# Table of net spin moment per atom, density of states near the Fermi level and degree of spin polarisation near the Fermi level for crystals that contain nickel

The following table summarises the net spin moment per atom, density of states near the Fermi level and degree of spin polarisation near the Fermi level of 14 crystals that contain nickel, each calculated with WC as implemented in GPAW. All structures were taken from an earlier relaxation with PBEsol.

\begin{tabular}{lrrrr}
\hline
crystal & structure & net moment per atom (μB) & DOS within 0.2 eV of the Fermi level (states/eV per atom) & degree of spin polarisation (\%) \\
\hline
LiNiO2 & R-3m & 0.25 & 0.6 & 100 \\
AlCoNiIr & Pmmm & 0.34 & 1.2 & 24 \\
Ni5Pd2Pt & Cmmm & 0.55 & 1.6 & 71 \\
FeNiB & Ima2 & 0.68 & 0.8 & 33 \\
MnNi7 & Cmmm & 0.86 & 1.4 & 37 \\
AlFeNiIr & Pmmm & 0.87 & 0.9 & 53 \\
MnFeNi3Pd3 & P-4m2 & 1.19 & 0.7 & 38 \\
MnFeNi5Pt & P4/mmm & 1.20 & 0.7 & 33 \\
MnFeCo3Ni3 & P4mm & 1.29 & 1.2 & 2 \\
MnFeCo3Ni3 & P-4m2 & 1.35 & 1.2 & 4 \\
Co3Ni & P-6m2 & 1.37 & 1.0 & 67 \\
MnCoNiPd & Pmm2 & 1.53 & 0.9 & 33 \\
Fe5Co2NiPt2 & P4/mmm & 1.80 & 0.8 & 51 \\
Fe6CoNi2Pt & P4mm & 1.88 & 0.9 & 39 \\
\hline
\end{tabular}

We find no clear connection between the net spin moment per atom and the degree of spin polarisation near the Fermi level for these crystals. Averaged over the 7 crystals that contain cobalt, the net spin moment per atom is 1.37 μB. For the others, the mean is 0.80 μB. The largest net spin moment per atom in the table belongs to Fe6CoNi2Pt, with 1.88 μB, and the smallest net spin moment per atom to LiNiO2, with 0.25 μB.

Whether all of these crystals can be made is not something these calculations show, and some exist only on paper.